On the bulk modulus, Young's modulus and mean nearest-neighbour distance of crystals that contain barium

The table lists bulk modulus, Young's modulus and mean nearest-neighbour distance for 8 crystals that contain barium, calculated with MACE-MPA-0 in MACE.

<table>
<tr><th>crystal</th><th>structure</th><th>bulk modulus (GPa)</th><th>Young's modulus (GPa)</th><th>mean nearest-neighbour distance (Å)</th></tr>
<tr><td>BaSrTiRuO6</td><td>F-43m</td><td>169.6</td><td>209.4</td><td>2.1599</td></tr>
<tr><td>Ba2GeSnO6</td><td>P4/mmm</td><td>136.0</td><td>218.8</td><td>2.1592</td></tr>
<tr><td>BaTiS3</td><td>cubic perovskite</td><td>65.9</td><td>85.7</td><td>2.6104</td></tr>
<tr><td>Ba4Si3GeO12</td><td>P1</td><td>52.1</td><td>70.6</td><td>1.8579</td></tr>
<tr><td>Ba3FeN3</td><td>P6_3/m</td><td>44.8</td><td>59.2</td><td>2.2001</td></tr>
<tr><td>BaSrIn2As2</td><td>Pm</td><td>34.8</td><td>52.5</td><td>2.9474</td></tr>
<tr><td>Ba4BiSb</td><td>Cmcm</td><td>21.6</td><td>30.2</td><td>3.6130</td></tr>
<tr><td>Ba2SrCa15</td><td>C2/m</td><td>15.7</td><td>18.4</td><td>3.9521</td></tr>
</table>

Broadly, a crystal with a larger mean nearest-neighbour distance has a lower Young's modulus. Compared with Ba4Si3GeO12, BaSrTiRuO6 has a larger mean nearest-neighbour distance (2.1599 Å, 1.8579 Å) and still a higher Young's modulus (209.4 GPa, 70.6 GPa). Values of mean nearest-neighbour distance run from 1.8579 Å (Ba4Si3GeO12) up to 3.9521 Å (Ba2SrCa15). Similar mean nearest-neighbour distance, different Young's modulus: Ba2GeSnO6 has 2.1592 Å and 218.8 GPa, Ba3FeN3 has 2.2001 Å and 59.2 GPa.